**Ionisation energy and band gap for a set of films with (001) faces that contain oxygen**

Below are 15 films with (001) faces that contain oxygen with their ionisation energy and band gap. I computed every value in GPAW at the HSE06@PBE level. All structures come from an earlier relaxation with PBE, and I used them as they were.

| crystal | crystal structure | film | ionisation energy (eV) | band gap (eV) |
|---|---|---|---|---|
| SrO(001) | rock salt | 10.4 Å | 4.83 | 3.77 |
| BaO2(001) | I4/mmm | 10.4 Å | 5.72 | 4.12 |
| PbSeO3(001) | P2_1/m | 6.4 Å | 6.96 | 4.96 |
| ZrO2(001) | I4_1/amd | 10.8 Å | 7.15 | 5.09 |
| TaNO(001) | P2_1/c | 7.7 Å | 7.57 | 3.17 |
| LiAlO2(001) | P4_12_12 | 7.9 Å | 7.63 | 5.40 |
| LuTaO4(001) | P2/c | 10.5 Å | 7.84 | 5.35 |
| NbInO4(001) | P2/c | 10.4 Å | 8.00 | 4.31 |
| TaAlO4(001) | P2/c | 9.9 Å | 8.01 | 4.82 |
| BaWO4(001) | I4_1/a | 12.9 Å | 8.14 | 6.27 |
| BiAsO4(001) | I4_1/a | 8.9 Å | 8.30 | 3.89 |
| HfO2(001) | P2_1/c | 5.2 Å | 8.33 | 6.07 |
| Li2SO4(001) | P2_1/c | 8.0 Å | 8.34 | 7.41 |
| AlGaO3(001) | C2/m | 16.8 Å | 8.40 | 3.24 |
| ZnSnO3(001) | C2/m | 6.0 Å | 8.91 | 3.29 |

The ionisation energy and the band gap appear unrelated in this set of crystals. The ionisation energy ranges from 4.83 eV for SrO(001) up to 8.91 eV for ZnSnO3(001).